Calculated elastic constant C11, Fermi velocity and Young's modulus for crystals that contain manganese

For 12 crystals that contain manganese, elastic constant C11, Fermi velocity and Young's modulus were computed with PBEsol, using the unnamed code, and are collected below.

```
crystal                C11 (GPa)  mean Fermi velocity (×10⁵ m/s)  Young's modulus (GPa)
MnCoOsSi (F-43m)             365                             2.0                  283.6
Mn2Al (I4/mmm)               396                             2.2                  353.8
VMn2Sn (Heusler)             316                             2.3                  247.2
MnCo3 (Cu3Au type)           331                             2.8                  387.9
MnFeNi (P3m1)                535                             2.8                  374.3
Mn2ZnNi (P4/mmm)             284                             2.9                  165.8
MnCo2Sb (Heusler)            240                             3.6                  202.0
MnAlFeAu (F-43m)             208                             4.7                  155.5
MnTe (rock salt)             135                             5.2                   81.4
MnCoIrSi (F-43m)             326                             5.8                  235.8
MnCoRhGe (F-43m)             286                             5.9                  214.3
MnPdSb (half-Heusler)        133                             7.9                   71.7
```

Of all entries, MnPdSb comes out with the highest Fermi velocity (7.9 ×10⁵ m/s) and MnCoOsSi with the lowest Fermi velocity (2.0 ×10⁵ m/s). As a rule, though with exceptions, the Fermi velocity is lower in crystals whose elastic constant C11 is higher. Not every pair follows the tendency. The elastic constant C11 of MnCoIrSi is higher than that of Mn2ZnNi (326 GPa versus 284 GPa), while its Fermi velocity of 5.8 ×10⁵ m/s is higher than the 2.9 ×10⁵ m/s of Mn2ZnNi.